The table lists the formation energy, maximum zone-centre phonon frequency without LO shift and minimum optical phonon frequency of 8 crystals of space group P-4m2 that contain cobalt, calculated with PET-OMat-S in UPET.

| crystal | formation energy (eV/atom) | max. phonon at Γ, no LO shift (cm⁻¹) | min. optical phonon at Γ (cm⁻¹) |
|---|---|---|---|
| Mn3Co3Si2 | -0.30 | 349.09 | 119.75 |
| TiAl3Co3W | -0.20 | 393.24 | 91.39 |
| Nb2Co3Ru3 | -0.12 | 221.36 | 130.99 |
| Mn3Co3Ni2N2 | -0.11 | 631.46 | 103.60 |
| TiV3Co8 | -0.10 | 393.86 | -70.07 |
| TiCo8Mo3 | -0.05 | 386.00 | -45.66 |
| In2Co3Ni3C2 | -0.03 | 648.74 | 71.46 |
| Al2Co2NiCu | 0.15 | 397.69 | -114.09 |

In most cases, the minimum optical phonon frequency is lower where the formation energy is higher. Compared with TiV3Co8, In2Co3Ni3C2 has a higher formation energy, -0.03 eV/atom against -0.10 eV/atom, and nevertheless a higher minimum optical phonon frequency, 71.46 cm⁻¹ against -70.07 cm⁻¹. A mean formation energy of 0.00 eV/atom is found for the 3 crystals that contain nickel, against -0.15 eV/atom for all others.

Where the tabulated phonon frequency is negative, it stands for an imaginary frequency. This signals that the structure cannot remain stable in this form.